Results on bulk modulus, density and mean nearest-neighbour distance for crystals that contain bismuth

For 8 crystals that contain bismuth, the bulk modulus, density and mean nearest-neighbour distance have been calculated with PBE+D4, using CP2K 2026.2. The results are collected in the table below. The mean atomic mass is given by the composition and is therefore independent of the calculations reported here.

| crystal | structure | bulk modulus (GPa) | density (g/cm³) | mean atomic mass (u) | mean nearest-neighbour distance (Å) |
|---|---|---|---|---|---|
| Al4BiSb3 | P-4m2 | 51 | 4.72 | 85.27 | 2.6847 |
| BiSe3 | P4/mmm | 65 | 7.24 | 111.47 | 2.7791 |
| Ba2CaBiN | P4/mmm | 41 | 5.69 | 107.55 | 2.8653 |
| LaBi | rock salt | 53 | 8.05 | 173.94 | 3.2980 |
| BaCa2BiN | P4/mmm | 47 | 5.27 | 88.09 | 2.7657 |
| KBiO2 | R-3m | 71 | 6.58 | 70.02 | 2.5350 |
| Bi2Sb2Te3Se3 | Pm | 39 | 7.02 | 128.12 | 2.9356 |
| BiSbSe3 | R3m | 43 | 6.89 | 113.53 | 2.8778 |

Crystals with a larger mean nearest-neighbour distance tend to have a higher mean atomic mass as well, although the relation is not strict. This does not hold for Ba2CaBiN and BiSe3. The mean nearest-neighbour distance is 2.8653 Å for Ba2CaBiN and 2.7791 Å for BiSe3, while the mean atomic mass is 107.55 u and 111.47 u, so the mean atomic mass of Ba2CaBiN is lower. These calculations leave open whether all of the crystals can actually be made, and some of them have so far existed only on paper.